Using VASP with PBEsol, we calculated the Poisson's ratio and density of 12 crystals that contain tellurium. The table summarizes the values. The mean atomic mass in the table is not a result of the calculations. It follows directly from the formula.

```
crystal	structure	Poisson's ratio	density (g/cm³)	mean atomic mass (u)
Be6Te5S	Cm	0.224	4.860	60.3
Cs2TeBr3Cl3	Fmm2	0.261	4.038	82.2
Sr3SnTe4	Pm-3m	0.264	5.268	111.5
MgZnTe2O8	P2	0.284	5.869	39.4
MgAlSbTe	R3m	0.316	3.993	75.2
MgZnCd2Te4	P-4m2	0.339	5.291	103.1
Hg3PbTe4	Pm-3m	0.353	9.531	164.9
AlAgTe2	P-4m2	0.353	5.409	97.5
ZnCd3TeSe2S	Amm2	0.355	5.495	90.0
InAgTeSe	Pmm2	0.370	5.928	107.3
AlAgTe2	Amm2	0.378	5.337	97.5
CuTe	zinc blende	0.450	6.533	95.6
```

Of the crystals in the table, CuTe has the highest Poisson's ratio, at 0.450, and Be6Te5S has the lowest, at 0.224. In most cases, a higher Poisson's ratio goes together with a higher density. Comparing AlAgTe2 (Amm2) with Hg3PbTe4 shows an exception. The Poisson's ratio of AlAgTe2 (Amm2) is higher (0.378 against 0.353), while its density is lower (5.337 g/cm³ against 9.531 g/cm³). Hg3PbTe4 and ZnCd3TeSe2S have nearly the same Poisson's ratio (0.353 and 0.355), yet their values of density differ clearly: 9.531 g/cm³ and 5.495 g/cm³.